11 crystals that contain iodine are listed below with their volume per atom and band gap. All values were calculated with PBE+D3(BJ) in VASP 6.6.1.

| crystal | structure | volume per atom (Å³) | band gap (eV) |
|---|---|---|---|
| CsI | CsCl type | 47.58 | 3.878 |
| BiSbI6 | R-3 | 41.27 | 2.090 |
| HgI2 | P4_2/nmc | 40.19 | 1.058 |
| MgB2I8 | P-3m1 | 39.03 | 0.850 |
| Cd2HgI3Br3 | I-4m2 | 33.38 | 0.000 |
| VI2 | CdI2 type | 30.68 | 0.992 |
| BiSbS2I2 | Pmc2_1 | 29.34 | 1.592 |
| LaSbI2N2 | Pmm2 | 26.64 | 0.000 |
| Au2ICl | P4mm | 25.14 | 0.000 |
| ScNbP2I2 | P2/m | 24.08 | 0.000 |
| CuIO4 | I-42m | 14.15 | 0.000 |

In most cases, the band gap is larger where the volume per atom is larger. Compare MgB2I8 and BiSbS2I2: volume per atom 39.03 Å³ against 29.34 Å³, band gap 0.850 eV against 1.592 eV. Despite the larger volume per atom, MgB2I8 has the smaller band gap.

As usual for PBE+D3(BJ), the calculated band gaps are likely smaller than measured ones.